Here I report calculated volume per atom, effective electron mass and effective hole mass for 11 crystals of space group P3m1 that contain phosphorus. All values come from PBEsol calculations carried out in VASP.

| crystal | volume per atom (Å³) | electron mass (mₑ) | hole mass (mₑ) |
|---|---|---|---|
| GaIn3P4 | 24.0 | 0.073 | 0.15 |
| Al4Ga2As5P | 22.4 | 0.098 | 0.21 |
| AlIn2P3 | 23.7 | 0.099 | 0.20 |
| Al2Ga4As5P | 22.3 | 0.122 | 0.16 |
| BaZn2AsP | 22.4 | 0.124 | 0.17 |
| InB2PN2 | 11.0 | 0.216 | 0.31 |
| Ga2B2PN3 | 10.1 | 0.281 | 0.40 |
| Al8As7P | 22.6 | 0.298 | 0.30 |
| Al8AsP7 | 20.8 | 0.320 | 0.41 |
| AlBP2 | 15.8 | 0.411 | 0.44 |
| Al2B2PN3 | 9.8 | 0.565 | 0.38 |

GaIn3P4 shows the largest volume per atom in the table, 24.0 Å³, while Al2B2PN3 shows the smallest, 9.8 Å³. In general, the volume per atom is smaller where the effective electron mass is larger, although the trend is not strict. An exception is found for Al8As7P and Al2Ga4As5P: the effective electron mass of Al8As7P is larger (0.298 mₑ against 0.122 mₑ), yet its volume per atom is larger (22.6 Å³ against 22.3 Å³). Among the crystals, 3 contain nitrogen. Their mean volume per atom is 10.3 Å³, compared with 21.8 Å³ for the others.

The calculations say nothing about whether each of these crystals can be produced, and some have so far only been described on paper.